The table lists the volume per atom and density of 13 elemental crystals, all calculated with PBE in the unnamed code.

```
crystal        volume per atom (Å³)  density (g/cm³)
Hf (Cmce)                      23.1             12.8
Nb (R32)                       21.2              7.3
Sb (Pm-3n)                     27.9              7.2
Ge (P6_3/mcm)                  20.2              6.0
I (P-4m2)                      70.6              3.0
Al (Cmce)                      20.5              2.2
O (Cmce)                       12.6              2.1
P (I-42d)                      25.0              2.1
Mg (Fmmm)                      23.0              1.8
Cl (P1)                        41.7              1.4
Mg (P-62m)                     30.8              1.3
Na (hcp)                       37.0              1.0
H (diamond)                     3.4              0.5
```

Sorting the crystals by density leaves their volume per atom without any recognisable pattern. To obtain the density, divide the mean atomic mass in u by the volume per atom in Å³ and multiply by 1.6605, which gives the value in g/cm³. The largest volume per atom belongs to I (70.6 Å³) and the smallest to H (3.4 Å³).